**Substitution energy and gap between filled and empty levels for a set of carbon-doped crystals that contain nitrogen**

In this table, 19 carbon-doped crystals that contain nitrogen appear with their substitution energy and gap between filled and empty levels. None of the numbers were measured. All were calculated with PBE in CP2K.

```
crystal     crystal structure                                                               defect  substitution energy (eV)  gap between filled and empty levels (eV)
B4PN3                      Cm                                            C-doped, cell of 32 atoms                       1.1                                       0.0
V2SiS2N2                P-6m2  C-doped, −2.4% biaxial strain in the (0001) plane, cell of 28 atoms                       1.3                                       0.0
Hf3Ge3N8                   R3                                            C-doped, cell of 28 atoms                       1.9                                       1.0
Sn3N4                    P31c                                            C-doped, cell of 28 atoms                       2.6                                       0.2
Si2GeN4                    Cc                                            C-doped, cell of 28 atoms                       2.7                                       1.1
Si3Ge3N8                   Pm                                            C-doped, cell of 28 atoms                       2.9                                       0.6
ScGa2N3                P6_3mc                                            C-doped, cell of 48 atoms                       3.3                                       0.3
ScGaN2                   R-3m                                            C-doped, cell of 28 atoms                       3.4                                       0.0
Sc4In3N7                 C2/m                                            C-doped, cell of 28 atoms                       3.4                                       0.0
Mg2SiGeN4                  Pc                                            C-doped, cell of 32 atoms                       3.5                                       0.6
YSc2N3                   C2/m                                            C-doped, cell of 24 atoms                       3.7                                       0.0
Al2GaN3                  P3m1                                            C-doped, cell of 48 atoms                       3.7                                       0.0
AlB2N3                   Imm2                                            C-doped, cell of 30 atoms                       3.7                                       0.8
Ti4SN4O                    Cm                                            C-doped, cell of 30 atoms                       3.9                                       0.6
Sc3InN4                P4/mmm                                            C-doped, cell of 32 atoms                       3.9                                       0.0
Li16Nb2N8O                R-3                                            C-doped, cell of 27 atoms                       4.1                                       0.0
Hf2SN2               P6_3/mmc                                            C-doped, cell of 30 atoms                       4.1                                       0.0
BN                   wurtzite                                            C-doped, cell of 36 atoms                       4.2                                       0.0
Ca2HN                   P-3m1                                            C-doped, cell of 36 atoms                       4.2                                       0.4
```

Knowing the gap between filled and empty levels of a crystal here says little about its substitution energy.

All defects are taken as neutral. Their energies refer to exchange of atoms with the pure elements.